# Computed volume per atom and density for crystals of space group R3m

For 10 crystals of space group R3m, we calculated the volume per atom and density with PBE+D4, using CP2K 2026.2. The results are collected in the table below. The mean atomic mass needs no calculation, since it follows from the chemical formula alone.

```
crystal      volume per atom (Å³)  density (g/cm³)  mean atomic mass (u)
Li2Zn                        16.2             2.72                  26.4
ZnS                          19.6             4.14                  48.7
Al3Ga4InSb8                  29.8             5.05                  90.5
GaSe                         24.3             5.08                  74.3
In4TeSeS2                    29.0             5.22                  91.2
AlGaSbN                      18.0             5.35                  58.1
B2SbAs                       15.8             5.73                  54.6
InSbSe3                      25.9             6.08                  94.7
GaTlTeSe                     29.9             6.67                 120.2
BiSe3                        25.2             7.33                 111.5
```

In general, the mean atomic mass is higher where the density is higher, with some exceptions. Compared with Al3Ga4InSb8, B2SbAs has a higher density (5.73 g/cm³ versus 5.05 g/cm³) but a mean atomic mass that is lower (54.6 u versus 90.5 u), contrary to the general tendency. The lower density of Al3Ga4InSb8 compared with B2SbAs, despite its heavier atoms, follows from the volume per atom. Each atom in Al3Ga4InSb8 occupies 29.8 Å³, while in B2SbAs it occupies only 15.8 Å³, and since density is mean atomic mass over volume per atom, this outweighs the difference in mass. The highest density in the table belongs to BiSe3 (7.33 g/cm³), and the lowest to Li2Zn (2.72 g/cm³). A mean density of 6.08 g/cm³ is found for the 5 crystals that contain selenium, compared with 4.60 g/cm³ for the rest.